**Table of volume per atom and density for elemental crystals**

We calculated the volume per atom and density of 8 elemental crystals with vdW-DF2. The calculations were run in VASP 6.6.1, and the results are collected in the table below.

```
crystal,volume per atom (Å³),density (g/cm³)
Mg (hcp),22.93,1.76
Si (diamond),21.25,2.19
C (diamond),5.86,3.40
C (P6_3/mmc),5.86,3.40
Ni (fcc),11.75,8.29
Ru (hcp),14.86,11.29
W (bcc),17.10,17.85
Os (hcp),15.38,20.54
```

In this table the density and the volume per atom show no clear relation to each other. Mean atomic mass divided by volume per atom gives the density. With u and Å³ as units, the factor 1.6605 turns this into g/cm³. Of the crystals listed, Os has the highest density, at 20.54 g/cm³, and Mg has the lowest density, at 1.76 g/cm³.